This page collects maximum atomic spin moment and maximum gap near the Fermi level for 18 zinc vacancies. All values come from PBEsol calculations in VASP 6.6.1.

```
crystal     crystal structure                                                                 defect  max. spin moment of an atom (μB)  max. gap near the Fermi level (eV)
ZnBe3O4                 I-42m  Zn vacancy, +0.5% biaxial strain in the (001) plane, cell of 39 atoms                              0.29                               4.187
MgZn4O5                    Cm                             Zn vacancy (site 1 of 4), cell of 29 atoms                              0.23                               1.306
Mg3ZnO4                  Cmmm                                           Zn vacancy, cell of 31 atoms                              0.19                               3.551
Mg3Zn4O7                  R3m                             Zn vacancy (site 1 of 4), cell of 41 atoms                              0.33                               1.241
Mg2Zn2CdO5                 Cm                             Zn vacancy (site 1 of 2), cell of 29 atoms                              0.28                               1.328
Zn5CdSe3S3               P3m1                             Zn vacancy (site 3 of 5), cell of 35 atoms                              0.02                               1.137
Mg3ZnS3O                 Amm2                                           Zn vacancy, cell of 31 atoms                              0.00                               2.170
Zn3BeO4                 I-42m                             Zn vacancy (site 1 of 2), cell of 31 atoms                              0.36                               1.284
ZnSnO3                    R32                                           Zn vacancy, cell of 39 atoms                              0.20                               1.172
Na2Zn2O3               P2_1/c                                           Zn vacancy, cell of 27 atoms                              0.23                               1.401
Zn4Si3GeN8                 P1                             Zn vacancy (site 1 of 4), cell of 31 atoms                              0.25                               2.709
ZnGa2O4                spinel                                           Zn vacancy, cell of 27 atoms                              0.36                               2.381
Zn3SiGe2N6               C2/m                             Zn vacancy (site 2 of 2), cell of 35 atoms                              0.00                               1.530
K3ZnH5                 I4/mcm                                           Zn vacancy, cell of 35 atoms                              0.03                               2.256
Zn2AlGa3O8               R-3m                                           Zn vacancy, cell of 27 atoms                              0.42                               2.714
Mg2Zn3O5                I-4m2                             Zn vacancy (site 1 of 2), cell of 49 atoms                              0.22                               1.485
ZnBeSe2                   R3m                                           Zn vacancy, cell of 27 atoms                              0.01                               2.206
MgZnO2                   Cmmm                                           Zn vacancy, cell of 31 atoms                              0.29                               2.086
```

Across the table, maximum atomic spin moment and maximum gap near the Fermi level vary without a clear pattern between them. For maximum gap near the Fermi level, the values run between 1.137 eV for the Zn vacancy in Zn5CdSe3S3 and 4.187 eV for the Zn vacancy in ZnBe3O4.